Comparison of crystals that contain gallium by minimum direct gap, volume per atom and formation energy

Below are the minimum direct gap, volume per atom and formation energy of 14 crystals that contain gallium, obtained from SCAN+rVV10 calculations in VASP 6.6.1.

```
crystal	structure	minimum direct gap (eV)	volume per atom (Å³)	formation energy (eV/atom)
MgGaInO4	R3m	2.8	11.5	-2.3322
GaWBiO6	P312	2.0	12.6	-1.9629
GaBiSO6	P312	2.7	11.2	-1.3877
Al2GaInN4	P3m1	1.4	11.8	-0.9847
MgGaInS4	R3m	1.4	21.3	-0.9567
MgGaInSe4	R3m	0.2	25.4	-0.7599
AlGaPN	Pmc2_1	0.6	15.0	-0.7150
Al2GaInP4	P3m1	1.5	21.5	-0.5291
AlGaInP3	P3m1	1.5	21.8	-0.4706
AlGaIn4N6	P3m1	0.5	13.9	-0.3953
AlGaBP3	P3m1	1.4	17.3	-0.3216
AlGaTlP3	P3m1	0.8	22.2	-0.2852
Ga4SbAs2P	P-42m	0.4	23.3	-0.2805
Ga4InSb4P	I-4	0.3	27.5	-0.1645
```

Ordered by volume per atom, the crystals fall roughly into the same order of formation energy. The trend does not hold for MgGaInSe4 relative to AlGaBP3. The volume per atom is larger for MgGaInSe4 (25.4 Å³) than for AlGaBP3 (17.3 Å³), while the formation energy is lower for MgGaInSe4 (−0.7599 eV/atom) than for AlGaBP3 (−0.3216 eV/atom). Among these crystals, the formation energy is highest for Ga4InSb4P (−0.1645 eV/atom) and lowest for MgGaInO4 (−2.3322 eV/atom). Of the crystals listed, 3 contain oxygen. Their formation energy averages −1.8943 eV/atom, that of the others −0.5330 eV/atom. The crystals MgGaInO4 −2.3322 eV/atom, MgGaInS4 −0.9567 eV/atom, MgGaInSe4 −0.7599 eV/atom differ only in one element, taken from successive rows of the same group, and their formation energy increases throughout.